**Minimum direct gap, density and volume per atom of crystals that contain selenium**

SCAN calculations in VASP give the minimum direct gap, density and volume per atom of the 11 crystals that contain selenium listed here. Mean atomic masses are taken from the formulas, not from the calculations.

| crystal | structure | minimum direct gap (eV) | density (g/cm³) | mean atomic mass (u) | volume per atom (Å³) |
|---|---|---|---|---|---|
| Be2SeS | P-4m2 | 3.201 | 3.41 | 32.26 | 15.7 |
| MgSe | NiAs type | 3.257 | 4.21 | 51.64 | 20.4 |
| Mg4Te2SeS | P-42m | 2.366 | 3.37 | 57.93 | 28.5 |
| Zn2SeS | P-4m2 | 2.135 | 4.80 | 60.45 | 20.9 |
| SiSe2 | P3_221 | 2.171 | 4.04 | 62.01 | 25.5 |
| SnSeS | Imma | 0.663 | 5.03 | 76.58 | 25.3 |
| MgCd2Se3 | P3m1 | 1.447 | 4.83 | 81.01 | 27.8 |
| Mg2PbTe2Se | Imm2 | 1.871 | 4.65 | 98.33 | 35.1 |
| Cd4Te3Se | P3m1 | 0.671 | 5.69 | 113.93 | 33.2 |
| Pb2SeS | P4/mmm | 0.472 | 7.88 | 131.36 | 27.7 |
| Pb5Se4S | R3m | 1.355 | 6.30 | 138.39 | 36.5 |

The minimum direct gap mostly falls as the density rises: a higher density tends to mean a smaller minimum direct gap. One exception is MgSe. Its density is higher than that of Mg4Te2SeS, 4.21 g/cm³ against 3.37 g/cm³, but its minimum direct gap is larger, 3.257 eV against 2.366 eV. Likewise, Pb5Se4S combines a higher density than SnSeS (6.30 g/cm³ against 5.03 g/cm³) with a larger minimum direct gap (1.355 eV against 0.663 eV). At 3.257 eV, the minimum direct gap of MgSe is the largest in the table. At 0.472 eV, that of Pb2SeS is the smallest.